**Surface energy, electron affinity, band gap and ionisation energy for a set of films that contain mercury**

Calculations with PBEsol in Quantum ESPRESSO gave the surface energy, electron affinity, band gap and ionisation energy of the 9 films that contain mercury in this table.

| crystal | crystal structure | film | surface energy (J/m²) | electron affinity (eV) | band gap (eV) | ionisation energy (eV) |
|---|---|---|---|---|---|---|
| Mg2Cd2HgS5(11-20) | R3m | 6.1 Å | 0.492 | 3.998 | 1.9 | 5.9 |
| Cd3HgTe3Se(11-20) | R3m | 4.5 Å | 0.206 | 3.615 | 1.7 | 5.3 |
| K2HgO2(100) | I4/mmm | 5.8 Å | 0.500 | 2.497 | 0.6 | 3.1 |
| Cd2HgF6(100) | Immm | 3.8 Å | 0.440 | 5.355 | 2.4 | 7.8 |
| MgHgO2(11-20) | P3m1 | 10.1 Å | 0.496 | 5.992 | 0.5 | 6.5 |
| CdHgS2(11-20) | P3m1 | 4.1 Å | 0.257 | 4.032 | 1.9 | 5.9 |
| Hg3SeS2(100) | I-4m2 | 4.2 Å | 0.173 | 4.292 | 1.1 | 5.4 |
| Cd4HgTe5(11-20) | R3m | 6.9 Å | 0.269 | 3.882 | 1.3 | 5.2 |
| Hg5TeSe4(100) | I-4m2 | 6.6 Å | 0.224 | 4.581 | 0.5 | 5.1 |

Crystals with a higher ionisation energy mostly have a larger electron affinity. Mg2Cd2HgS5(11-20) and Hg5TeSe4(100) go against it. Although the ionisation energy of Mg2Cd2HgS5(11-20) (5.9 eV) is higher than that of Hg5TeSe4(100) (5.1 eV), its electron affinity (3.998 eV) is smaller than the 4.581 eV of Hg5TeSe4(100).